The volume per atom and formation energy of 8 crystals that contain arsenic were calculated with LDA by means of VASP. The values are reported in the table below. It should be borne in mind that the mean atomic mass is determined by the chemical formula alone and was not calculated.

| crystal | volume per atom (Å³) | mean atomic mass (u) | formation energy (eV/atom) |
|---|---|---|---|
| Al2Ga2InAs5 (R3m) | 23.303 | 68 | -0.3357 |
| Al7GaAs8 (Pm) | 22.446 | 54 | -0.4475 |
| In6Sb5As (P3m1) | 32.639 | 114 | -0.0896 |
| AlIn3Sb2As2 (Fmm2) | 29.154 | 96 | -0.1579 |
| Al2InSbAs4 (Pm) | 25.450 | 74 | -0.1391 |
| PdSiAs (half-Heusler) | 17.129 | 70 | -0.1800 |
| GaIn5As5P (Pm) | 26.078 | 87 | -0.2158 |
| InNi2As (Pmn2_1) | 14.306 | 77 | -0.3061 |

The formation energy tends to be higher where the mean atomic mass is higher. Comparison of GaIn5As5P with Al2InSbAs4 shows a departure from this pattern. The mean atomic mass of GaIn5As5P is higher (87 u compared with 74 u), whereas its formation energy is lower (-0.2158 eV/atom compared with -0.1391 eV/atom).

Another deviation is observed for InNi2As and PdSiAs. Of the two, the higher mean atomic mass belongs to InNi2As, at 77 u against 70 u, whereas the formation energy of InNi2As is lower, at -0.3061 eV/atom against -0.1800 eV/atom. The formation energy ranges from -0.4475 eV/atom for Al7GaAs8 to -0.0896 eV/atom for In6Sb5As. It should be kept in mind that these calculations say nothing about whether all of the crystals can be made. Some of them exist only on paper.